Computed minimum optical phonon frequency, mean nearest-neighbour distance, density and formation energy of selected crystals that contain zirconium

For 9 crystals that contain zirconium, the minimum optical phonon frequency, mean nearest-neighbour distance, density and formation energy were calculated with PET-OMAD-S, using UPET 0.3.1, and are listed in the table.

| crystal | structure | min. optical phonon at Γ (cm⁻¹) | mean nearest-neighbour distance (Å) | density (g/cm³) | formation energy (eV/atom) |
|---|---|---|---|---|---|
| ZrHfC2 | R-3m | 151.28 | 2.3144 | 9.767 | −0.970 |
| Zr2TaGe2 | P4/mbm | 90.11 | 2.6371 | 9.448 | −0.792 |
| Zr5Nb2N7 | C2/m | 113.36 | 2.2224 | 7.686 | −1.745 |
| ZrCu2Sb2 | P-3m1 | −77.16 | 2.5847 | 7.596 | −0.241 |
| Zr3Sn3N8 | R3 | 62.92 | 2.0519 | 5.736 | −0.613 |
| ZrSiGeN4 | I2_12_12_1 | 94.52 | 1.8135 | 5.312 | −0.929 |
| CaLa2Zr | P-3m1 | −53.28 | 3.3615 | 5.293 | 0.156 |
| Zr2SiN4 | Pm | −113.64 | 1.8885 | 4.348 | −1.239 |
| ZrSi3C4 | P3m1 | −72.97 | 1.9358 | 3.963 | −0.109 |

Crystals with a higher density tend to have a higher minimum optical phonon frequency as well. Compare ZrCu2Sb2 with ZrSiGeN4: the density is 7.596 g/cm³ for ZrCu2Sb2 and 5.312 g/cm³ for ZrSiGeN4, so ZrCu2Sb2 has the higher density. Its minimum optical phonon frequency, however, is lower, −77.16 cm⁻¹ against 94.52 cm⁻¹.

The density of ZrSiGeN4, 5.312 g/cm³, is close to the 5.293 g/cm³ of CaLa2Zr. Their values of the minimum optical phonon frequency are well apart, 94.52 cm⁻¹ and −53.28 cm⁻¹. The minimum optical phonon frequency ranges from −113.64 cm⁻¹ for Zr2SiN4 to 151.28 cm⁻¹ for ZrHfC2.

In this table, a negative phonon frequency stands for an imaginary frequency. It means that the structure is not stable in this form.